Crystals that contain aluminium and their effective hole masses

This table covers 12 crystals that contain aluminium. Their effective hole masses were calculated with r2SCAN using VASP 6.6.1. The mean atomic mass is not a calculated result. It follows from the chemical formula.

```
crystal              mean atomic mass (u)  hole mass (mₑ)
AlHO2 (Pa-3)                         15.0             1.1
Mg2AlAgS4 (Ama2)                     39.0             0.8
GaAl3N4 (Cc)                         25.8             0.6
TaAlPb2O6 (P4/mmm)                   71.8             0.5
Al2GaPN2 (Cm)                        30.4             0.4
Al5GaAs3P2N (Cm)                     42.1             0.3
Al2In3P5 (R3m)                       55.3             0.3
Al3Ga3SbAs3P2 (Cm)                   58.2             0.3
GaAl3As4 (Cc)                        56.3             0.2
Ga3AlAs4 (P3m1)                      67.0             0.2
AlGaIn4Sb2P4 (Cm)                    77.0             0.1
AlGa3In2Sb2As4 (C2)                  84.1             0.1
```

In most cases, a crystal whose mean atomic mass is higher has a smaller effective hole mass. Compared with Al5GaAs3P2N, TaAlPb2O6 has a higher mean atomic mass, 71.8 u against 42.1 u. Even so, its effective hole mass of 0.5 mₑ is larger than that of Al5GaAs3P2N, 0.3 mₑ. A mean effective hole mass of 0.3 mₑ holds for the 8 crystals that contain gallium. For the remaining crystals it is 0.7 mₑ.